For this exercise we calculated the minimum direct gaps of 14 crystals that contain sulfur with PBEsol, using PySCF, and collected the results in the table. The mean atomic mass in the table is not a result of the calculations. It follows from the formula alone.

| crystal | mean atomic mass (u) | minimum direct gap (eV) |
|---|---|---|
| Zn2SeS (P-4m2) | 60 | 1.5 |
| KLiH2S2 (P-4m2) | 19 | 3.0 |
| Rb2S (antifluorite) | 68 | 2.5 |
| CdHgS2 (Pmn2_1) | 94 | 0.2 |
| Zn3CdS4 (Pm) | 55 | 1.6 |
| Zn2SeS (R3m) | 60 | 1.4 |
| InS (Pnnm) | 73 | 1.4 |
| SnSeS (I4_1md) | 77 | 0.6 |
| GaCuSeS (Cc) | 61 | 0.3 |
| Ge2TeS (R3m) | 76 | 0.3 |
| K2S (antifluorite) | 37 | 2.7 |
| TiPbSO2 (P4mm) | 64 | 1.4 |
| Zn3SeS2 (P3m1) | 57 | 1.4 |
| Zn6TeSe3S2 (P3m1) | 68 | 0.2 |

In most cases, the crystal with the larger minimum direct gap has the lower mean atomic mass. The tendency does not hold for Rb2S and Zn3SeS2. The minimum direct gap of Rb2S is larger, 2.5 eV against 1.4 eV, but its mean atomic mass, 68 u, is higher than that of Zn3SeS2, 57 u. One more exception: the minimum direct gap is larger for InS (1.4 eV) than for GaCuSeS (0.3 eV), but the mean atomic mass of InS, 73 u, is higher than the 61 u found for GaCuSeS.